# The band gap, lattice parameter a and density of crystals of space group Fm-3m that contain chlorine

Calculations with CP2K at the PBE level furnish the band gap, lattice parameter a and density of the 11 crystals of space group Fm-3m that contain chlorine collected in the following table.

\begin{tabular}{lrrr}
\hline
crystal & band gap (eV) & a (Å) & density (g/cm³) \\
\hline
RbK2SbCl6 & 3.249 & 11.549 & 2.1 \\
K2InAgCl6 & 0.917 & 10.523 & 2.9 \\
Rb2PdCl6 & 1.212 & 10.205 & 3.1 \\
K2LuAgCl6 & 3.387 & 10.630 & 3.2 \\
CsTlCl3 & 0.958 & 11.365 & 4.0 \\
Cs2NaLaCl6 & 5.162 & 11.161 & 3.1 \\
Cs2PbCl6 & 1.225 & 10.821 & 3.6 \\
Rb2WCl6 & 0.000 & 10.210 & 3.5 \\
Cs2InCuCl6 & 0.000 & 10.399 & 3.9 \\
Cs2AgBiCl6 & 1.749 & 10.989 & 4.0 \\
TiNbCl6 & 0.000 & 9.678 & 2.6 \\
\hline
\end{tabular}

Taken as a whole, the table shows the lattice parameter a increasing with the band gap, albeit not in every case. Compare K2LuAgCl6 with CsTlCl3: the band gap is larger for K2LuAgCl6 (3.387 eV, against 0.958 eV), whereas the lattice parameter a is smaller (10.630 Å, against 11.365 Å).